Calculated estimated Vickers hardness and effective hole mass of crystals of space group Cm that contain nitrogen

We calculated the estimated Vickers hardness and effective hole mass of 8 crystals of space group Cm that contain nitrogen with GFN1-xTB in tblite. The table collects the results. The mean atomic mass is not computed but derived from the chemical formula.

| crystal | mean atomic mass (u) | estimated Vickers hardness (GPa) | hole mass (mₑ) |
|---|---|---|---|
| B4PN3 | 15 | 35.4 | 0.54 |
| B8P3N5 | 16 | 31.9 | 0.52 |
| B3AsPN | 25 | 17.4 | 0.22 |
| GaB3P2N2 | 24 | 12.1 | 0.38 |
| B3PN2 | 15 | 33.3 | 0.62 |
| B5P4N | 19 | 21.4 | 0.28 |
| B4P3N | 19 | 20.9 | 0.35 |
| AlB3P2N2 | 19 | 14.2 | 0.37 |

The effective hole mass ranges from 0.22 mₑ for B3AsPN to 0.62 mₑ for B3PN2. Where the effective hole mass is larger, the mean atomic mass is mostly lower. One exception is GaB3P2N2, whose effective hole mass (0.38 mₑ) is larger than that of B5P4N (0.28 mₑ) while its mean atomic mass (24 u) is higher than that of B5P4N (19 u).